What follows are calculated volumes per atom for 9 crystals that contain zirconium. I did the calculations in VASP 6.6.1 at the PBEsol level. The mean atomic mass I list is simply worked out from the formula of each crystal.

```
crystal,structure,mean atomic mass (u),volume per atom (Å³)
ZrTi3C4,Pm-3m,35,10.69
ZrTa2N3,P-3m1,83,10.89
Na2CaZrO4,C2/m,30,12.86
ZrCoSi2,Pmn2_1,52,13.90
Zr4AlInN2,P-6m2,67,16.58
Zr10AlGaSi6,P-31m,65,18.05
ZrAg,R-3m,100,19.22
Zr3Hf3AlSn,R3,119,20.78
ZrHf2GeSe8,R3m,96,21.46
```

The volume per atom ranges from 10.69 Å³ for ZrTi3C4 up to 21.46 Å³ for ZrHf2GeSe8. Where the volume per atom is larger, the mean atomic mass is mostly higher as well. Compare ZrCoSi2 with ZrTa2N3. The volume per atom of ZrCoSi2 is 13.90 Å³, that of ZrTa2N3 10.89 Å³, but the mean atomic mass of ZrCoSi2, 52 u, is lower than that of ZrTa2N3, 83 u. I averaged the volume per atom separately: 18.47 Å³ for the 3 crystals that contain aluminium, and 14.84 Å³ for the rest. I find almost equal volumes per atom for ZrTi3C4 and ZrTa2N3, 10.69 Å³ and 10.89 Å³, yet the mean atomic mass is 35 u for one and 83 u for the other.